## Calculated elastic constant C33, net spin moment per atom and elastic constant C11 of crystals of four elements

Using PBEsol in the unnamed plane-wave code, we calculate the elastic constant C33, net spin moment per atom and elastic constant C11 for each of 6 crystals of four elements. The table shows the values.

```
crystal            C33 (GPa)  net moment per atom (μB)  C11 (GPa)
VTl2CS (P-6m2)         162.8                       0.2        125
Al3CoNiRh (P4mm)       257.6                       0.1        275
MgMnC2O6 (R-3)         133.8                       0.5        232
SrMnSO6 (P312)         165.3                       0.3        282
Ba2VMnO6 (P4/mmm)      279.0                       0.3        290
CaCoNiGe2 (I-4m2)      159.7                       0.1        169
```

Of all entries, Ba2VMnO6 shows the highest elastic constant C33 (279.0 GPa) and MgMnC2O6 the lowest elastic constant C33 (133.8 GPa). Sorting the rows by elastic constant C11 shows that the elastic constant C33 mostly grows along with it, so a higher elastic constant C11 tends to mean a higher elastic constant C33. MgMnC2O6 and VTl2CS go against this tendency: MgMnC2O6 has the higher elastic constant C11 (232 GPa against 125 GPa), yet its elastic constant C33 is lower, 133.8 GPa against 162.8 GPa.